The mean nearest-neighbour distance and maximum zone-centre phonon frequency without LO shift given below for 15 crystals of three elements come from calculations with PET-OMat-S in UPET.

| crystal | structure | mean nearest-neighbour distance (Å) | max. phonon at Γ, no LO shift (cm⁻¹) |
|---|---|---|---|
| GaInN2 | R3m | 2.0166 | 622.0 |
| Pt2WSi3 | Pmc2_1 | 2.4537 | 409.5 |
| Te2SeO9 | P-3m1 | 1.8600 | 864.8 |
| MgGeN2 | I-42d | 1.9418 | 708.5 |
| FeCoPt2 | Cmmm | 2.6808 | 236.6 |
| TaAl10Fe | P312 | 2.7187 | 394.4 |
| Sc2BN3 | P-3m1 | 2.0861 | 731.1 |
| KLi2Sb | Heusler | 3.1242 | 240.7 |
| Al2InN3 | I-4m2 | 1.9600 | 702.5 |
| Al3RhN | Pm-3m | 2.1396 | 583.1 |
| Mg3ZnO4 | Cmmm | 2.1259 | 546.3 |
| SiGeSn2 | P-4m2 | 2.6519 | 321.5 |
| CuAu2Sn | P3m1 | 2.7075 | 192.9 |
| FeMoGe | P-62m | 2.4523 | 324.9 |
| MnAlFe2 | Heusler | 2.4604 | 369.3 |

Of all the crystals listed, KLi2Sb has the largest mean nearest-neighbour distance (3.1242 Å) and Te2SeO9 the smallest (1.8600 Å). There is a general tendency for the maximum zone-centre phonon frequency without LO shift to be lower where the mean nearest-neighbour distance is larger. A counterexample is TaAl10Fe, whose mean nearest-neighbour distance (2.7187 Å) is larger than that of SiGeSn2 (2.6519 Å) but whose maximum zone-centre phonon frequency without LO shift (394.4 cm⁻¹) is higher than the value for SiGeSn2 (321.5 cm⁻¹).